For 10 films that contain arsenic, the following table gives the electron affinity, band gap and ionisation energy as calculated with SCAN in GPAW. We use crystal structures that were relaxed beforehand with PBEsol.

| crystal | crystal structure | film | electron affinity (eV) | band gap (eV) | ionisation energy (eV) |
|---|---|---|---|---|---|
| Al2InAs3(100) | I-4m2 | 4.1 Å | 3.68 | 1.82 | 5.50 |
| GaIn2As3(100) | I-4m2 | 8.4 Å | 3.97 | 1.08 | 5.05 |
| GaAs(110) | zinc blende | 8.0 Å | 3.99 | 1.19 | 5.18 |
| AlGa2As2P(11-20) | P3m1 | 7.9 Å | 4.13 | 1.33 | 5.46 |
| Al2GaAs2P(11-20) | P3m1 | 7.9 Å | 4.22 | 1.41 | 5.62 |
| Al2GaAsP2(11-20) | P3m1 | 7.8 Å | 4.26 | 1.47 | 5.73 |
| GaBAs2(11-20) | R3m | 7.4 Å | 4.39 | 0.84 | 5.24 |
| Ga2AsP(11-20) | R3m | 5.9 Å | 4.94 | 0.46 | 5.40 |
| Al2GaAs3(11-20) | P3m1 | 6.0 Å | 5.03 | 0.43 | 5.46 |
| Al3As2P(010) | Cc | 6.0 Å | 5.16 | 0.40 | 5.56 |

Crystals with a larger band gap tend to have a smaller electron affinity, though the relation is not strict. An exception is Al2GaAsP2(11-20): its band gap of 1.47 eV is larger than that of GaIn2As3(100) (1.08 eV), while its electron affinity of 4.26 eV is larger than that of GaIn2As3(100) (3.97 eV). The band gap is largest for Al2InAs3(100), at 1.82 eV, and smallest for Al3As2P(010), at 0.40 eV.